# Calculated density of states near the Fermi level and maximum shift of a host atom of ruthenium vacancies

What follows is a set of 9 ruthenium vacancies, with the density of states near the Fermi level and maximum shift of a host atom of each worked out by calculation with PBEsol in VASP 6.6.1.

| crystal | crystal structure | defect | DOS within 0.4 eV of the Fermi level (states/eV per atom) | max. shift of a host atom (Å) |
|---|---|---|---|---|
| Al2Ru | P4/mmm | Ru vacancy, cell of 23 atoms | 0.376 | 0.1 |
| Al4CuRu | P4/mmm | Ru vacancy, cell of 23 atoms | 0.410 | 0.1 |
| Al2NiRu | P4/mmm | Ru vacancy, cell of 31 atoms | 0.418 | 0.0 |
| RuO2 | P4_2/mnm | Ru vacancy, cell of 23 atoms | 0.538 | 0.2 |
| AlRu | CsCl type | Ru vacancy, cell of 31 atoms | 0.723 | 0.0 |
| GaRu | P4/mmm | Ru vacancy, −1.5% biaxial strain in the (001) plane, cell of 31 atoms | 0.795 | 0.0 |
| NbIrRu2 | P4/mmm | Ru vacancy, cell of 31 atoms | 0.912 | 0.0 |
| Ru6WMo | P-6m2 | Ru vacancy (site 2 of 2), cell of 23 atoms | 0.978 | 0.0 |
| RhRu | R-3m | Ru vacancy, cell of 31 atoms | 1.114 | 0.0 |

For density of states near the Fermi level, the Ru vacancy in RhRu sits at the upper end of the table with 1.114 states/eV per atom and the Ru vacancy in Al2Ru at the lower end with 0.376 states/eV per atom. The maximum shift of a host atom and the density of states near the Fermi level pull in opposite directions for most of these crystals, a larger maximum shift of a host atom generally coming with a lower density of states near the Fermi level. The comparison of the Ru vacancy in RuO2 with the Ru vacancy in Al2Ru goes against the trend. With 0.2 Å to 0.1 Å, the Ru vacancy in RuO2 has the larger maximum shift of a host atom, but with 0.538 states/eV per atom to 0.376 states/eV per atom, its density of states near the Fermi level is the higher of the two. A mean density of states near the Fermi level of 0.482 states/eV per atom for the 4 crystals that contain aluminium compares with 0.867 states/eV per atom for all the others.